**Comparison of shear modulus, maximum zone-centre phonon frequency without LO shift and Debye temperature across crystals of space group C2/m**

The following values of shear modulus, maximum zone-centre phonon frequency without LO shift and Debye temperature were computed for 10 crystals of space group C2/m. All calculations were performed with SevenNet-l3i5+D3(BJ) in SevenNet.

| crystal | shear modulus (GPa) | max. phonon at Γ, no LO shift (cm⁻¹) | elastic Debye temperature (K) |
|---|---|---|---|
| Sb4Te3Se3 | 16.3 | 193 | 173 |
| Li2YBiS4 | 27.0 | 296 | 297 |
| Mg3Bi2S2Cl8 | 10.6 | 463 | 192 |
| NaLiAl2O4 | 95.9 | 687 | 838 |
| In4GeO8 | 39.5 | 691 | 350 |
| LaAlCu2O4 | 40.5 | 706 | 382 |
| LaTaPb2O6 | 36.0 | 735 | 270 |
| LaTaSn2O6 | 42.4 | 740 | 329 |
| LaMg2TaO6 | 40.2 | 789 | 373 |
| Al4GeO8 | 95.4 | 874 | 756 |

On the whole, a higher Debye temperature is accompanied by a higher shear modulus, though some exceptions occur. An exception to this is found in LaMg2TaO6 and LaTaSn2O6. The Debye temperature of LaMg2TaO6 is higher (373 K against 329 K), yet its shear modulus is lower, at 40.2 GPa compared with 42.4 GPa. The Debye temperature ranges from 173 K for Sb4Te3Se3 to 838 K for NaLiAl2O4. For the 3 crystals that contain aluminium, the Debye temperature averages 659 K. The remaining crystals average 283 K.